**Calculated formation energy, density of states near the Fermi level and Fermi velocity for crystals that contain copper**

The table holds calculated formation energy, density of states near the Fermi level and Fermi velocity for 19 crystals that contain copper. All runs used PBEsol in SIESTA.

```
crystal,formation energy (eV/atom),DOS within 0.2 eV of the Fermi level (states/eV per atom),mean Fermi velocity (×10⁵ m/s)
InCuSeS (P3m1),-0.3441,0.174,2.62
LiCu2Si (Heusler),-0.2614,0.218,10.86
AlCu2Au (Heusler),-0.1862,0.255,12.62
Cu3Au (R-3m),0.0919,0.292,10.96
CuAuSn2 (P-3m1),-0.0644,0.320,11.59
GaCu2Bi (P-6m2),0.1696,0.321,10.68
Al3Cu (R-3m),-0.0515,0.335,11.24
CuAgSn2 (Pmm2),0.1883,0.358,9.38
NiCu2Ag (F-43m),0.1795,0.436,5.93
InNiCuAg (F-43m),0.0724,0.439,8.11
CuRuBC (Amm2),0.3955,0.449,3.53
TiAl2Cu (P4/mmm),-0.3510,0.544,3.80
TiAl2Cu (R3m),-0.0677,0.579,3.16
GaCuTe2 (R-3m),-0.0562,0.587,7.18
Cu3Mo (P-6m2),0.2181,0.628,5.27
CuHgO2 (P3m1),-0.4546,0.792,1.93
Zr2CoCu (Pm),-0.2371,0.897,2.24
CuPt3 (Pmmm),-0.0523,1.345,2.72
CuPd3 (Pmmm),-0.0400,1.369,2.40
```

Crystals with a higher Fermi velocity mostly have a lower density of states near the Fermi level, though not in every case. InNiCuAg and InCuSeS do not fit the tendency. With 8.11 ×10⁵ m/s against 2.62 ×10⁵ m/s, InNiCuAg has the higher Fermi velocity, while its density of states near the Fermi level of 0.439 states/eV per atom is higher than the 0.174 states/eV per atom of InCuSeS. I cannot tell from these calculations whether all the crystals listed can be made. Some of them exist only on paper.